## Crystals of three elements: density, elastic constant C11 and Debye temperature

This table holds density, elastic constant C11 and Debye temperature of 9 crystals of three elements. None of it is measured. I calculated everything with PET-MAD-S 1.6 in UPET.

| crystal | density (g/cm³) | C11 (GPa) | elastic Debye temperature (K) |
|---|---|---|---|
| Ti2Si3C5 (R3m) | 3.487 | 369.28 | 813.37 |
| SrCa2F6 (I4/mmm) | 3.613 | 131.09 | 457.32 |
| BaWS4 (I4_1/a) | 4.343 | 51.16 | 164.61 |
| InAlN2 (R3m) | 5.469 | 296.56 | 550.69 |
| ZrTiC2 (I4_1/amd) | 5.757 | 450.32 | 767.90 |
| GeSn2C (P-4m2) | 6.144 | 127.49 | 291.61 |
| VMoC2 (P4/mmm) | 7.286 | 440.72 | 683.31 |
| Nb5CN4 (R-3m) | 8.050 | 386.48 | 501.55 |
| Hf4NbN5 (I4/mmm) | 12.671 | 396.37 | 425.32 |

The elastic constant C11 is highest for ZrTiC2, with 450.32 GPa, and lowest for BaWS4, with 51.16 GPa. A higher elastic constant C11 tends to go with a higher Debye temperature, though not in every case. One exception: Hf4NbN5 has a higher elastic constant C11 than InAlN2, 396.37 GPa against 296.56 GPa, but its Debye temperature is lower, 425.32 K against 550.69 K. Mean elastic constant C11: 354.86 GPa for the 5 crystals that contain carbon, 218.80 GPa for the rest.